Below: lattice parameter b, lattice parameter c, formation energy and mean nearest-neighbour distance for 6 crystals of space group Pca2_1, as calculated with MACE-MPA-0+D3(BJ) in MACE.

```
crystal  b (Å)  c (Å)  formation energy (eV/atom)  mean nearest-neighbour distance (Å)
NaGeNO    7.37  5.053                      -1.214                                1.902
HfO2      5.03  5.059                      -3.788                                2.068
ZrO2      5.11  5.145                      -3.575                                2.097
HfS2      6.04  6.006                      -1.580                                2.482
ZrS2      6.06  6.034                      -1.575                                2.522
HfSe2     6.36  6.283                      -1.189                                2.619
```

Every crystal held the same rank in lattice parameter c as in mean nearest-neighbour distance.